Crystals of four elements, with density of states at the Fermi level and net spin moment per atom

Calculated density of states at the Fermi level and net spin moment per atom are tabulated for 8 crystals of four elements. Calculations were done with PBE in SIESTA. The geometries used here come from an earlier relaxation with PBEsol. The mean atomic mass column is fixed by composition and is not a result of the calculations.

\begin{tabular}{lrrrr}
\hline
crystal & structure & DOS at the Fermi level (states/eV per atom) & mean atomic mass (u) & net moment per atom (μB) \\
\hline
Ba2VSbO6 & Pm & 0.185 & 54 & 0.073 \\
Co4Ni4CN & P4/mmm & 1.385 & 50 & 0.808 \\
Mn2AlGaGe2 & P4mm & 0.658 & 59 & 0.594 \\
Y2MnCoPb2 & P-4m2 & 0.703 & 118 & 0.735 \\
La2TiGaO6 & P4/mmm & 0.313 & 49 & 0.072 \\
Mn4Co4CN & P4/mmm & 0.900 & 48 & 1.464 \\
Y2MnIrPb2 & P-4m2 & 0.861 & 140 & 0.646 \\
Ba2VBiO6 & Pm & 0.227 & 63 & 0.054 \\
\hline
\end{tabular}

A tendency is seen: as the density of states at the Fermi level rises, the net spin moment per atom mostly rises with it. Against this trend, the net spin moment per atom of Co4Ni4CN (0.808 μB) is smaller than that of Mn4Co4CN (1.464 μB), even though the density of states at the Fermi level of Co4Ni4CN (1.385 states/eV per atom) is higher than that of Mn4Co4CN (0.900 states/eV per atom). Averaged over the 3 crystals that contain oxygen, the density of states at the Fermi level is 0.242 states/eV per atom. Over the remaining crystals it is 0.901 states/eV per atom.